**Sheets that contain boron, calculated electron affinity, minimum direct gap and ionisation energy**

For 6 sheets that contain boron, electron affinity, minimum direct gap and ionisation energy were calculated with rev-vdW-DF2 using Quantum ESPRESSO. The results are tabulated below.

```
crystal                   form  electron affinity (eV)  minimum direct gap (eV)  ionisation energy (eV)
B2O3                  2 layers                    2.34                      5.5                     7.4
BN       turned 180°, B over B                    1.90                      4.1                     6.0
InB2N3                3 layers                    3.55                      2.1                     5.6
BP                single layer                    4.32                      0.9                     5.2
BAs                   4 layers                    5.09                      0.6                     5.2
B3P2N             single layer                    3.62                      0.9                     4.5
```

Of the crystals listed, B2O3 has the largest minimum direct gap (5.5 eV) and BAs the smallest minimum direct gap (0.6 eV). Where the minimum direct gap is larger, the electron affinity is mostly smaller. Against this tendency, B2O3 has a larger minimum direct gap than BN (5.5 eV against 4.1 eV) and still a larger electron affinity (2.34 eV against 1.90 eV).